Table of Debye temperature, lattice parameter c and birefringence, crystals of space group R-3 that contain fluorine

The table below lists Debye temperature, lattice parameter c and birefringence for 8 crystals of space group R-3 that contain fluorine, calculated with PBEsol in Quantum ESPRESSO.

```
crystal  elastic Debye temperature (K)    c (Å)  birefringence, extraordinary less ordinary index
GaInF6                           348.6  13.7762                                             0.012
LiBiF6                           238.4  14.0435                                             0.007
AlInF6                           397.5  13.4497                                             0.005
AlGaF6                           531.4  12.8287                                             0.004
LiAsF6                           312.8  13.1923                                             0.002
NaPF6                            242.4  13.6864                                             0.001
LiPF6                            362.4  12.6955                                             0.001
NaAsF6                           211.2  14.2431                                             0.000
```

Sorting by Debye temperature roughly reverses the order by lattice parameter c, with a higher Debye temperature usually meaning a smaller lattice parameter c. GaInF6 and LiAsF6 do not fit the tendency. The Debye temperature of GaInF6 is higher (348.6 K against 312.8 K), while its lattice parameter c is larger (13.7762 Å against 13.1923 Å). The Debye temperature of AlGaF6 is the highest in the set (531.4 K), and that of NaAsF6 is the lowest (211.2 K).